Crystals of space group Fm-3m: degree of spin polarisation near the Fermi level and volume per atom

The degree of spin polarisation near the Fermi level and volume per atom given here for 11 crystals of space group Fm-3m are computed values. They come from r2SCAN calculations carried out with the unnamed plane-wave code.

```json
[
  {"crystal": "MnFe7", "degree of spin polarisation (%)": 63.0, "volume per atom (Å³)": 12.46},
  {"crystal": "MnFePd6", "degree of spin polarisation (%)": 42.9, "volume per atom (Å³)": 14.59},
  {"crystal": "KBaTi2O6", "degree of spin polarisation (%)": 92.6, "volume per atom (Å³)": 12.45},
  {"crystal": "ZrCoF6", "degree of spin polarisation (%)": 100.0, "volume per atom (Å³)": 16.30},
  {"crystal": "TiCu7", "degree of spin polarisation (%)": 56.8, "volume per atom (Å³)": 12.21},
  {"crystal": "Ba2NaOsO6", "degree of spin polarisation (%)": 92.4, "volume per atom (Å³)": 14.18},
  {"crystal": "Sc6Cr2CN", "degree of spin polarisation (%)": 27.3, "volume per atom (Å³)": 18.35},
  {"crystal": "NaCa2OsO6", "degree of spin polarisation (%)": 91.2, "volume per atom (Å³)": 12.48},
  {"crystal": "Ba2NaRuO6", "degree of spin polarisation (%)": 95.6, "volume per atom (Å³)": 14.03},
  {"crystal": "La2AlRuO6", "degree of spin polarisation (%)": 98.6, "volume per atom (Å³)": 11.57},
  {"crystal": "KCa2OsO6", "degree of spin polarisation (%)": 91.0, "volume per atom (Å³)": 14.77}
]
```

Knowing the degree of spin polarisation near the Fermi level of a crystal in this table does not help predict its volume per atom. ZrCoF6 and La2AlRuO6 are almost equal in degree of spin polarisation near the Fermi level. They are far apart in volume per atom: 16.30 Å³ against 11.57 Å³. Their values of degree of spin polarisation near the Fermi level are 100.0 % and 98.6 %. The volume per atom of Sc6Cr2CN is the largest in this set, at 18.35 Å³. At the other end, La2AlRuO6 has a volume per atom of 11.57 Å³.